A table of crystals that contain arsenic with Poisson's ratio, density, bulk modulus and elastic constant C33

The table below has 18 crystals that contain arsenic in it. The columns are Poisson's ratio, density, bulk modulus and elastic constant C33. None of it is measured. It all comes from optB88-vdW runs in CP2K.

```
crystal	structure	Poisson's ratio	density (g/cm³)	bulk modulus (GPa)	C33 (GPa)
TaAs	WC type	0.244	11.937	167	341.00
TaAs	I4_1md	0.278	11.932	170	231.72
NbAs	I4_1md	0.281	7.735	156	209.73
Al3BAs2P2	P3m1	0.245	3.165	82	201.46
AgAsN2	I-42d	0.349	6.506	119	138.47
AlInAsP	P3m1	0.273	4.113	62	134.52
AlGaInAs3	P3m1	0.258	4.679	57	119.91
Al2SbAs	R3m	0.241	3.878	56	116.60
Al3As2P	I-4m2	0.246	3.205	72	112.59
AlGa2As2P	I-4m2	0.231	4.202	66	106.19
AlInSbAs	P3m1	0.276	4.679	48	102.42
GaAlAs2	P-4m2	0.237	4.296	63	99.89
In2SbAs	R3m	0.291	5.282	41	78.20
CdGeAs2	I-42d	0.290	5.192	51	67.17
AlIn2Sb2As	I-4m2	0.278	4.929	44	65.45
CdPbAs2	I-42d	0.321	6.196	41	55.87
SrCa2As2	P-3m1	0.261	3.458	39	48.09
As2Te2Se	R-3m	0.244	5.730	35	35.48
```

Put the elastic constant C33 next to the bulk modulus. Mostly, when one goes up, so does the other. Here's an exception. The elastic constant C33 of AlInAsP, 134.52 GPa, is higher than the 112.59 GPa of Al3As2P. Even so, the bulk modulus of AlInAsP is lower: 62 GPa, where Al3As2P has 72 GPa. The bulk modulus runs from 35 GPa for As2Te2Se up to 170 GPa for TaAs (I4_1md).